For 18 crystals of space group Pm, the density and volume per atom given below were calculated with SevenNet-l3i5+D3(BJ), using SevenNet 0.13.0. The mean atomic mass given in the table derives from the formula alone.

| crystal | density (g/cm³) | mean atomic mass (u) | volume per atom (Å³) |
|---|---|---|---|
| WSeS | 8.8 | 98 | 18.592 |
| ZrSi4GeN8 | 3.9 | 28 | 11.859 |
| Bi2SeS2 | 7.1 | 112 | 26.182 |
| Lu3YO6 | 9.3 | 71 | 12.738 |
| Zr2HfTiO8 | 3.7 | 45 | 20.195 |
| La2LuScO6 | 6.8 | 59 | 14.419 |
| BaPbIClF2 | 6.0 | 91 | 25.274 |
| CsNaH2O2 | 2.9 | 32 | 18.005 |
| KNaH2O2 | 2.0 | 16 | 13.270 |
| SiGe5N8 | 4.9 | 36 | 12.116 |
| La2LuAlO6 | 6.5 | 58 | 14.604 |
| ZnCd2HgS4 | 5.4 | 77 | 23.907 |
| Cs2SnPbBr3Cl3 | 4.3 | 94 | 36.504 |
| Si2GeSn3N8 | 5.1 | 43 | 13.768 |
| Mo4TeSeS6 | 5.9 | 65 | 18.479 |
| RbNaH2O2 | 2.5 | 24 | 15.818 |
| MgCd3O4 | 5.7 | 53 | 15.441 |
| Si3Ge2SnN8 | 4.6 | 33 | 11.928 |

The table shows a tendency for the mean atomic mass to rise with the volume per atom. Although CsNaH2O2 has a larger volume per atom than Lu3YO6 (18.005 Å³ and 12.738 Å³), its mean atomic mass of 32 u is lower than the 71 u of Lu3YO6.